### Calculated density and mean nearest-neighbour distance, crystals of space group Immm

For 14 crystals of space group Immm I ran PW91 calculations in SIESTA. The table gives the resulting density and mean nearest-neighbour distance. The mean atomic mass is not computed. I derived it from the formula.

```
crystal    density (g/cm³)  mean nearest-neighbour distance (Å)  mean atomic mass (u)
W3Mo                16.673                               2.7538                 161.9
HfTa2C3             13.702                               2.2538                  96.1
TaNb2C3              9.866                               2.2348                  67.1
AlMo3                8.352                               2.6714                  78.7
HfGeSn2O8            6.976                               2.0112                  51.4
Co2IrSi6             6.340                               2.3533                  53.2
Ti2NbN3              6.329                               2.1316                  38.4
Co2RuSi6             5.178                               2.3514                  43.0
Co2PdSi6             5.136                               2.3581                  43.6
Co2NiSi6             4.858                               2.3279                  38.3
ZrCo2Si6             4.767                               2.4016                  42.0
CoNi4Si10            4.729                               2.3409                  38.3
Li2CuO2              3.557                               1.9685                  21.9
Na4AgCl5             2.757                               2.8146                  37.7
```

A higher density tends to go with a higher mean atomic mass, though not in every case. Ti2NbN3 and Co2PdSi6 go against this. Ti2NbN3 has the higher density (6.329 g/cm³ against 5.136 g/cm³), yet its mean atomic mass is lower: 38.4 u against 43.6 u.

For Co2PdSi6 the volume per atom is 14.111 Å³, for Ti2NbN3 only 10.087 Å³. This outweighs the heavier atoms of Co2PdSi6, so Co2PdSi6 ends up less dense, as density is mean atomic mass over volume per atom. The density is highest for W3Mo, with 16.673 g/cm³, and lowest for Na4AgCl5, with 2.757 g/cm³.